Volume per atom and density calculated for crystals of two elements

For 19 crystals of two elements, the volume per atom and density were computed at the rVV10 level with VASP. The results are collected in the table. The mean atomic mass is not a result of the calculations but follows directly from the formula.

| crystal | structure | mean atomic mass (u) | volume per atom (Å³) | density (g/cm³) |
|---|---|---|---|---|
| B4C | R-3m | 11.1 | 7.4 | 2.469 |
| CrB2 | P6/mmm | 24.5 | 7.7 | 5.291 |
| NbC | rock salt | 52.5 | 11.7 | 7.445 |
| GaN | zinc blende | 41.9 | 12.0 | 5.786 |
| MoO3 | Cmcm | 36.0 | 12.8 | 4.668 |
| V3Ni | Pm-3n | 52.9 | 12.9 | 6.814 |
| ZrC | rock salt | 51.6 | 13.3 | 6.433 |
| WP | WC type | 107.4 | 15.0 | 11.888 |
| TiAl2 | Immm | 33.9 | 16.3 | 3.457 |
| AlGa | P4/mmm | 48.4 | 17.7 | 4.538 |
| ScPt | CsCl type | 120.0 | 18.4 | 10.850 |
| PdSn | NiAs type | 112.6 | 21.3 | 8.774 |
| PtSe2 | CdI2 type | 117.7 | 21.9 | 8.915 |
| ZrS2 | R-3m | 51.8 | 23.2 | 3.699 |
| SnS2 | R-3m | 60.9 | 23.6 | 4.289 |
| NbTe | P-3m1 | 110.3 | 23.7 | 7.724 |
| BaSi2 | P4_332 | 64.5 | 26.0 | 4.117 |
| MnCl2 | P4/mmm | 41.9 | 28.1 | 2.481 |
| SiTe2 | P2_1/c | 94.4 | 34.0 | 4.617 |

Among the crystals listed, WP has the highest density, at 11.888 g/cm³, and B4C the lowest, at 2.469 g/cm³. Crystals with a higher mean atomic mass tend to have a higher density as well. An exception is formed by ZrS2 and CrB2: the mean atomic mass of ZrS2 (51.8 u) is higher than that of CrB2 (24.5 u), yet its density (3.699 g/cm³) is lower than that of CrB2 (5.291 g/cm³). That ZrS2 is less dense than CrB2 in spite of its heavier atoms is due to the space those atoms occupy. The volume per atom is 23.2 Å³, compared with 7.7 Å³ for CrB2, and since density is the mean atomic mass divided by the volume per atom, this is sufficient to make ZrS2 the less dense crystal.